**Band gap, static permittivity, minimum optical phonon frequency and electronic permittivity of crystals of three elements**

The table below lists the band gap, static permittivity, minimum optical phonon frequency and electronic permittivity of 6 crystals of three elements, all calculated with PBEsol in VASP.

```
crystal,band gap (eV),static relative permittivity,min. optical phonon at Γ (cm⁻¹),electronic relative permittivity
Li2PdH4 (I4/mmm),1.1,9,231,5.16
TaAlO4 (I4_1md),2.6,30,98,4.75
Mg2Pt3O8 (R-3m),1.7,10,134,5.87
LiCuI2 (Pmn2_1),2.0,6,30,4.65
ZrSiO4 (I4_1/a),4.3,16,198,4.59
Hf3GeO8 (P-43m),4.4,20,110,4.96
```

Hf3GeO8 has the largest band gap in the table at 4.4 eV, and Li2PdH4 the smallest at 1.1 eV. On the whole, band gap goes up with static permittivity: where the static permittivity is higher, the band gap tends to be larger too. Li2PdH4 and LiCuI2 go against this. Li2PdH4 has the higher static permittivity of the two (9 against 6), yet its band gap is smaller: 1.1 eV against 2.0 eV.

Band gaps from PBEsol are usually smaller than measured ones.